The values in the table are not measured but calculated: gap between filled and empty levels and maximum atomic spin moment for 7 point defects in crystals that contain silicon, obtained with PBEsol in Quantum ESPRESSO.

```
crystal    crystal structure                                      defect  gap between filled and empty levels (eV)  max. spin moment of an atom (μB)
Si3Ge3N8                 P-6  N vacancy (next to 3 Si), cell of 27 atoms                                      0.00                             0.046
SiGeSnN4                  Cc                  In-doped, cell of 28 atoms                                      0.00                             0.119
SiGeO4                C222_1                  Al-doped, cell of 24 atoms                                      0.05                             0.129
CaLi2SiO4              I-42m                Ca vacancy, cell of 31 atoms                                      0.00                             0.179
In2Si2O7                C2/m                                     14.3% N                                      0.46                             0.466
ZnSiO3                  C2/m            O interstitial, cell of 31 atoms                                      0.44                             1.114
CaFeSi2O6               C2/c                                     4.17% N                                      0.12                             3.448
```

The 3 crystals that contain germanium have a mean gap between filled and empty levels of 0.02 eV. The others have a mean of 0.26 eV. Crystals with a larger gap between filled and empty levels mostly have a larger maximum atomic spin moment as well. Check In2Si2O7 with 14.3% N and CaFeSi2O6 with 4.17% N for yourself. In2Si2O7 with 14.3% N has the larger gap between filled and empty levels (0.46 eV, against 0.12 eV for CaFeSi2O6 with 4.17% N), yet its maximum atomic spin moment (0.466 μB) is smaller than that of CaFeSi2O6 with 4.17% N (3.448 μB).